**Exercise on crystals of three elements: density of states near the Fermi level and Fermi velocity**

Using FLEUR MaX-R8.1 at the LDA (VWN) level, we computed the density of states near the Fermi level and Fermi velocity of 8 crystals of three elements. The table collects these results. Keep in mind that the geometries come from a PBE relaxation carried out beforehand. The mean atomic mass is included for comparison. It is taken from the formula and does not depend on the calculations.

| crystal | DOS within 0.2 eV of the Fermi level (states/eV per atom) | mean Fermi velocity (×10⁵ m/s) | mean atomic mass (u) |
|---|---|---|---|
| NiPt2Rh (P3m1) | 1.84 | 2.7 | 138 |
| HfVGe2 (R-3m) | 0.80 | 2.7 | 94 |
| Fe2CoNi (P4/mmm) | 1.11 | 2.9 | 57 |
| Ta2AlCu (Pmmm) | 0.54 | 3.8 | 113 |
| TaNbGe (P3m1) | 0.54 | 4.2 | 115 |
| HgAsSe2 (R-3m) | 0.49 | 7.0 | 108 |
| WMoN2 (P-3m1) | 0.45 | 7.2 | 77 |
| LuMgHg2 (Heusler) | 0.37 | 9.4 | 150 |

Crystals with a higher Fermi velocity mostly have a lower density of states near the Fermi level, although this is a tendency rather than a strict rule. The tendency does not hold for Fe2CoNi and HfVGe2. The Fermi velocity of Fe2CoNi is higher, 2.9 ×10⁵ m/s against 2.7 ×10⁵ m/s, but its density of states near the Fermi level, 1.11 states/eV per atom, is higher than that of HfVGe2, 0.80 states/eV per atom.